Electron affinity, ionisation energy and minimum direct gap of films that contain carbon

Calculated values only: electron affinity, ionisation energy and minimum direct gap of 13 films that contain carbon, obtained with GPAW at the PBE level. Structures used here were first relaxed at the PBEsol level.

```
crystal               crystal structure                     film  electron affinity (eV)  ionisation energy (eV)  minimum direct gap (eV)
BC2N(110)                        P222_1                   12.8 Å                    5.16                    5.50                    0.346
ScAlTeC(11-20)                      R3m                   15.2 Å                    4.02                    4.52                    0.554
Zn5Si5C5S3O2(11-20)                   –    8 Å, O at the surface                    3.96                    4.49                    0.537
Zn5Si5Te2C5S3(11-20)                  –   8 Å, Te at the surface                    3.83                    4.48                    0.655
Si5C(100)                         I-4m2          5.4 Å, H-capped                    3.71                    4.07                    0.360
TiC(110)                    zinc blende                    6.7 Å                    3.40                    3.73                    0.525
TiSiGeC(11-20)                     P3m1                    3.6 Å                    3.18                    3.41                    0.230
Al6SeC3S2(10-10)                      –  10 Å, Al at the surface                    3.15                    4.72                    1.574
ZrSiC2(10-10)                    P6_3mc                   14.2 Å                    3.00                    3.20                    0.333
HfSiC2(11-20)                       R3m                    9.8 Å                    2.93                    3.73                    0.936
SiC(10-10)                     wurtzite         13.3 Å, H-capped                    2.14                    4.84                    2.986
CaMgC2N4(010)                      C2/m                    6.9 Å                    1.66                    4.98                    3.394
Li2CO3(001)                        C2/c                    8.4 Å                    0.98                    6.04                    5.156
```

Between TiSiGeC(11-20) (0.230 eV) and Li2CO3(001) (5.156 eV) lies the whole spread of minimum direct gap in this table. Crystals with a larger minimum direct gap mostly have a higher ionisation energy as well, though not in every case. Compare HfSiC2(11-20) with BC2N(110). The minimum direct gap of HfSiC2(11-20) is 0.936 eV, that of BC2N(110) 0.346 eV, and yet the ionisation energy of HfSiC2(11-20) (3.73 eV) is lower than that of BC2N(110) (5.50 eV).